Films that contain gallium: electron affinity, minimum direct gap and ionisation energy

Calculations with SCAN in VASP 6.6.1 gave the electron affinity, minimum direct gap and ionisation energy of 14 films that contain gallium, which are collected in the table. The structures used were those relaxed previously with r2SCAN, a separate method.

| crystal | crystal structure | film | electron affinity (eV) | minimum direct gap (eV) | ionisation energy (eV) |
|---|---|---|---|---|---|
| AlGa2Sb2As(11-20) | P3m1 | 6.4 Å | 4.742 | 0.5 | 5.04 |
| GaAlAs2(100) | Pmn2_1 | 6.0 Å | 4.881 | 0.6 | 5.44 |
| Al3Ga2Sb5(100) | Imm2 | 8.7 Å | 4.048 | 0.9 | 4.91 |
| Ga2InAs3(010) | Imm2 | 12.5 Å | 4.111 | 1.0 | 5.07 |
| AlGa2B3N6(010) | Cm | 4.3 Å | 4.102 | 1.0 | 5.14 |
| GaAs(110) | zinc blende | 16.0 Å | 3.980 | 1.1 | 5.07 |
| AlGa2Sb3(11-20) | P3m1 | 8.8 Å | 4.000 | 1.1 | 4.79 |
| Al2GaSb3(11-20) | P3m1 | 4.3 Å | 3.726 | 1.6 | 5.22 |
| Al4GaSb5(100) | Imm2 | 4.4 Å | 3.720 | 1.6 | 5.28 |
| Al3Ga2As5(11-20) | R3m | 8.0 Å | 4.086 | 1.8 | 5.44 |
| LiGaO2(100) | Pna2_1 | 8.1 Å | 3.591 | 2.4 | 5.94 |
| Al4GaAsP4(11-20) | R3m | 3.9 Å | 3.693 | 2.5 | 6.16 |
| Ga2O3(0001) | R-3c | 6.7 Å | 3.714 | 3.7 | 7.30 |
| Sr2TaGaO6(100) | I4/m | 11.1 Å | 2.425 | 3.7 | 6.12 |

As a tendency, the crystals whose minimum direct gap is larger show a smaller electron affinity. Against the tendency, Al3Ga2As5(11-20) shows a larger minimum direct gap than GaAs(110) (1.8 eV against 1.1 eV) together with a larger electron affinity (4.086 eV against 3.980 eV). The largest electron affinity in the table is that of GaAlAs2(100), at 4.881 eV, and the smallest is that of Sr2TaGaO6(100), at 2.425 eV. The 3 crystals that contain oxygen have a mean electron affinity of 3.243 eV. The others have a mean of 4.099 eV.